Below you'll find gap between filled and empty levels and change in volume per atom for 14 selenium-doped crystals that contain oxygen. These are calculated values (PBEsol, run in the unnamed plane-wave code).

```
crystal	crystal structure	defect	gap between filled and empty levels (eV)	change in volume (%)
Cd2H2BrClO2	P3m1	Se-doped, cell of 32 atoms	0.0	0.073
SbO2	C2/c	Se-doped, cell of 36 atoms	0.0	1.203
BaScIO2	Cmcm	Se-doped, cell of 30 atoms	0.1	-0.825
SrBi2O6	P-31m	Se-doped, cell of 27 atoms	0.3	4.450
MgO	rock salt	Se-doped, cell of 54 atoms	0.7	2.613
GaInO3	P6_3/mmc	Se-doped, cell of 30 atoms	0.8	5.375
TiO2	Pnma	Se-doped, cell of 24 atoms	1.4	7.568
Ca2Ta2O7	Fd-3m	Se-doped, cell of 44 atoms	1.7	3.417
PbTiO3	P4mm	Se-doped, cell of 40 atoms	2.0	3.763
LaCuO2	R-3m	Se-doped, cell of 32 atoms	2.1	3.780
CaSiO3	cubic perovskite	Se-doped, cell of 40 atoms	2.4	6.288
Ba3SiO5	I4/mcm	Se-doped, cell of 36 atoms	3.4	5.602
SiO2	P3_221	Se-doped, cell of 27 atoms	4.0	7.275
Li2O	Pnma	Se-doped, cell of 48 atoms	4.9	7.977
```

Crystals with a larger gap between filled and empty levels mostly have a larger change in volume per atom as well, though not in every case. Se-doped Ca2Ta2O7 and Se-doped SrBi2O6 go against it. The gap between filled and empty levels of Se-doped Ca2Ta2O7 is larger than that of Se-doped SrBi2O6 (1.7 eV and 0.3 eV), but the change in volume per atom of Se-doped Ca2Ta2O7 is smaller: 3.417 % compared with 4.450 %. Likewise for Se-doped PbTiO3 and Se-doped GaInO3, the gap between filled and empty levels is larger for Se-doped PbTiO3 (2.0 eV, compared with 0.8 eV for Se-doped GaInO3), and still the change in volume per atom of Se-doped PbTiO3 is smaller (3.763 %, compared with 5.375 %). The 3 crystals that contain silicon have a mean gap between filled and empty levels of 3.3 eV. The rest come to 1.3 eV.